**Crystals that contain germanium and their formation energy and mean nearest-neighbour distance**

For 11 crystals that contain germanium, the formation energy and mean nearest-neighbour distance were calculated with LDA using SIESTA 5.4.2 and are given below.

| crystal | formation energy (eV/atom) | mean nearest-neighbour distance (Å) |
|---|---|---|
| Zr2NbGe6 (C222) | -0.5567 | 2.6968 |
| GeSnS2 (R-3m) | -0.4839 | 2.7303 |
| Ge2Sb2S5 (P-3m1) | -0.3858 | 2.6681 |
| CsRb5Au2Ge8 (Pmm2) | -0.3184 | 2.8623 |
| GeBi2Te4 (R3m) | -0.1734 | 3.0187 |
| MgCdGe2As4 (I-4) | -0.1370 | 2.4833 |
| Ni2Ir4Ge3 (Amm2) | -0.0888 | 2.4698 |
| HfSi4Ge4C (R3m) | 0.2836 | 2.2492 |
| NbSi4Ge4C (R3m) | 0.3537 | 2.2538 |
| Si2GeSnC (Cm) | 0.3922 | 2.0844 |
| GePb2C2 (R3m) | 0.8583 | 2.2135 |

A larger mean nearest-neighbour distance is in general accompanied by a lower formation energy. The tendency is not followed by GeBi2Te4 and Zr2NbGe6. Although the mean nearest-neighbour distance of GeBi2Te4 is larger (3.0187 Å against 2.6968 Å), its formation energy is higher than that of Zr2NbGe6 (-0.1734 eV/atom against -0.5567 eV/atom). Averaged over the 4 crystals that contain carbon, the formation energy is 0.4719 eV/atom, compared with -0.3063 eV/atom for the rest of the table.